Crystals of space group Pc: minimum direct gaps

Calculated with HSE06@PBE in GPAW 26.7.0: minimum direct gaps for 11 crystals of space group Pc. Before these runs, each structure was relaxed with PBEsol. The mean atomic mass column comes from the formula, not from the calculations.

```json
[
  {"crystal": "Pt2GeCO2", "mean atomic mass (u)": 84.47, "minimum direct gap (eV)": 1.32},
  {"crystal": "ZnPdP4", "mean atomic mass (u)": 49.28, "minimum direct gap (eV)": 1.42},
  {"crystal": "NaInI2O6", "mean atomic mass (u)": 48.76, "minimum direct gap (eV)": 1.96},
  {"crystal": "Zn2GeSnN4", "mean atomic mass (u)": 47.27, "minimum direct gap (eV)": 2.08},
  {"crystal": "AlGaAg2O4", "mean atomic mass (u)": 47.06, "minimum direct gap (eV)": 2.17},
  {"crystal": "BaHg2Si2S7", "mean atomic mass (u)": 68.26, "minimum direct gap (eV)": 2.92},
  {"crystal": "MgZnO2", "mean atomic mass (u)": 30.42, "minimum direct gap (eV)": 3.72},
  {"crystal": "SnSiO4", "mean atomic mass (u)": 35.13, "minimum direct gap (eV)": 5.15},
  {"crystal": "HfGeO4", "mean atomic mass (u)": 52.52, "minimum direct gap (eV)": 5.52},
  {"crystal": "MgZnSi2N4", "mean atomic mass (u)": 25.24, "minimum direct gap (eV)": 5.54},
  {"crystal": "Li2BeSiO4", "mean atomic mass (u)": 14.37, "minimum direct gap (eV)": 8.21}
]
```

- A larger minimum direct gap generally goes with a lower mean atomic mass here, though not in every case.
- HfGeO4 and AlGaAg2O4 go against this: HfGeO4 has the larger minimum direct gap (5.52 eV against 2.17 eV) but the higher mean atomic mass (52.52 u against 47.06 u).
- Li2BeSiO4 has the largest minimum direct gap at 8.21 eV. Pt2GeCO2 has the smallest minimum direct gap at 1.32 eV.